## Band gaps for a set of crystals of space group Imm2

The following table gathers 9 crystals of space group Imm2, together with their band gaps as calculated at the HSE06@PBE level in GPAW. Before these calculations, all structures were relaxed with a different method, PBE. The mean atomic mass in the table is not a result of the calculations, since it follows directly from the chemical formula.

| crystal | band gap (eV) | mean atomic mass (u) |
|---|---|---|
| Al2InN3 | 2.7 | 35.1 |
| Al2InP3 | 2.2 | 43.6 |
| Ga4InN5 | 1.9 | 46.4 |
| Zn2CdO3 | 1.7 | 48.5 |
| YGaInN3 | 1.3 | 52.6 |
| Al4GaAs5 | 2.1 | 55.2 |
| Al2InAs3 | 1.6 | 65.6 |
| MgCd2Te2S | 1.6 | 89.4 |
| Hg4PbS5 | 1.2 | 117.0 |

Crystals with a higher mean atomic mass tend to have a smaller band gap. Not every pair follows the trend. Compare Al4GaAs5 and Zn2CdO3: the mean atomic mass is 55.2 u for Al4GaAs5 and 48.5 u for Zn2CdO3, while the band gap is 2.1 eV and 1.7 eV, so here the band gap is larger for the crystal whose mean atomic mass is higher.